Below are 11 sheets that contain oxygen with their energy above the bulk and band gap, as calculated using Quantum ESPRESSO with PBE+D3(BJ).

```
crystal            form  energy above the bulk (J/m²)  band gap (eV)
Sr2CuI2O2      3 layers                         0.349          0.000
CdSn3O4        2 layers                         0.659          0.577
MgSn2O3        2 layers                         0.416          1.465
LaBiS2O    single layer                         0.699          0.902
Li3AuH4O4  single layer                         1.153          1.043
Tl2O           4 layers                         0.410          0.802
Si3As2O9       2 layers                         0.471          5.077
Hg3B2O6    single layer                         0.353          3.451
MgSn3O4        2 layers                         0.485          1.135
BiClO      single layer                         0.425          2.800
Sb2IBrO2   single layer                         0.318          1.236
```

There is no evident trend linking energy above the bulk to band gap in the data below. The highest energy above the bulk in the table belongs to Li3AuH4O4 (1.153 J/m²), the lowest to Sb2IBrO2 (0.318 J/m²).